**Computed elastic constant C13, Poisson's ratio and volume per atom for a set of crystals that contain nickel**

For 17 crystals that contain nickel I computed the elastic constant C13, Poisson's ratio and volume per atom with PET-OMat-S in UPET. The table gives the results.

```
crystal     structure  C13 (GPa)  Poisson's ratio  volume per atom (Å³)
Fe2NiPt        I4/mmm         19          -0.0240                 11.79
Co2NiIr          R-3m         95           0.2609                 12.11
MnAlInNi       P4/mmm         88           0.2727                 14.41
NiCuPt           P3m1        117           0.3182                 13.00
NiPd2Sn        P4/mmm        121           0.3290                 15.37
NiIr5           P-6m2        202           0.3304                 14.05
NiAgSn2         P-3m1         56           0.3312                 20.45
AlNi2Cu2         R-3m         99           0.3315                 11.86
Sc5NiAg4       P4/mmm         73           0.3425                 19.38
Co3Ni2Si10     I4/mmm        129           0.3441                 12.90
CdNi4HgO8       I-4m2        120           0.3543                 11.67
NiRuSi2        P4/mmm        174           0.3570                 12.01
CoNi4Si10        R-3m        107           0.3601                 13.16
Fe2Ni          I4/mmm        132           0.3645                 11.40
Ti2NiRuSi2       R-3m        110           0.3657                 15.54
In2Ni2Pd         P3m1         63           0.3663                 16.93
In2Ni2Bi         P3m1         61           0.4307                 19.92
```

The Poisson's ratio and the volume per atom do not appear to be related in any clear way here. For Fe2Ni the Poisson's ratio is 0.3645 and the volume per atom 11.40 Å³. For Ti2NiRuSi2 the Poisson's ratio is similar at 0.3657, but the volume per atom is clearly different at 15.54 Å³. In2Ni2Bi has the highest Poisson's ratio in the table (0.4307), and Fe2NiPt has the lowest Poisson's ratio (-0.0240).